The rows hold 12 crystals that contain ruthenium. Their product of resistivity and mean free path and volume per atom are calculated values, obtained with PBE in VASP. Unlike the other values, mean atomic mass is taken directly from the formula.

| crystal | structure | resistivity × mean free path (×10⁻¹⁶ Ω m²) | volume per atom (Å³) | mean atomic mass (u) |
|---|---|---|---|---|
| PdRu | P-3m1 | 6.2 | 14.489 | 103.75 |
| TiAl2Ru3 | P-3m1 | 10.8 | 13.909 | 67.51 |
| NiRu | P-3m1 | 5.5 | 12.558 | 79.88 |
| Ru2Mo | C2/c | 7.7 | 14.437 | 99.36 |
| RuRe | P-6m2 | 5.9 | 14.365 | 143.64 |
| Ru2SiAs | Heusler | 9.0 | 13.672 | 76.29 |
| PdRu | P4/mmm | 4.1 | 14.465 | 103.75 |
| RuRe | WC type | 5.8 | 14.324 | 143.64 |
| AlRu2Mo | Heusler | 10.5 | 14.290 | 81.27 |
| Al3NiIrRu | P4mm | 15.4 | 13.147 | 72.15 |
| RuMo | P3m1 | 7.2 | 14.851 | 98.51 |
| Ti2AlRu | P4/mmm | 11.1 | 15.355 | 55.95 |

Al3NiIrRu has the largest product of resistivity and mean free path in the table, 15.4 ×10⁻¹⁶ Ω m². PdRu (P4/mmm) has the smallest product of resistivity and mean free path, 4.1 ×10⁻¹⁶ Ω m². Crystals with a larger product of resistivity and mean free path tend to have a lower mean atomic mass.

PdRu (P-3m1) breaks the tendency. With 6.2 ×10⁻¹⁶ Ω m², its product of resistivity and mean free path is larger than the 5.5 ×10⁻¹⁶ Ω m² of NiRu. Its mean atomic mass of 103.75 u is higher than the 79.88 u of NiRu. RuRe (P-6m2) and PdRu (P4/mmm) are another exception. RuRe (P-6m2) has the larger product of resistivity and mean free path, 5.9 ×10⁻¹⁶ Ω m² against 4.1 ×10⁻¹⁶ Ω m². Yet its mean atomic mass is higher, 143.64 u against 103.75 u. Of the crystals, 4 contain aluminium. Their mean product of resistivity and mean free path is 11.9 ×10⁻¹⁶ Ω m², against 6.4 ×10⁻¹⁶ Ω m² for the others.